### Crystals of space group Cmmm that contain phosphorus: lattice parameter c, formation energy and density

Each row is one of 10 crystals of space group Cmmm that contain phosphorus, with its calculated lattice parameter c, formation energy and density. The method was r2SCAN, and the program was the unnamed code.

```
crystal       c (Å)  formation energy (eV/atom)  density (g/cm³)
NbPO4          2.65                      -2.164            5.492
Mo2P3F3        4.01                      -0.933            3.508
TaPO4          2.66                      -2.124            8.076
NbPSe4         3.66                      -0.234            5.243
Al2In2SbAs2P   3.89                      -0.079            5.656
SbPO4          2.77                      -1.340            5.595
Al4SbAs2P      3.69                      -0.197            4.506
BiPO4          2.88                      -1.341            7.291
In4SbAs2P      4.00                      -0.100            6.679
InPO4          2.87                      -1.732            5.832
```

The largest lattice parameter c belongs to Mo2P3F3 (4.01 Å), and the smallest lattice parameter c to NbPO4 (2.65 Å). Sort the rows by lattice parameter c, and the formation energy mostly rises along with it. Mo2P3F3 and Al2In2SbAs2P go against this. Mo2P3F3 has the larger lattice parameter c (4.01 Å against 3.89 Å) but the lower formation energy (-0.933 eV/atom against -0.079 eV/atom). Split the table. The 5 crystals that contain oxygen average 2.77 Å in lattice parameter c, the remaining ones 3.85 Å.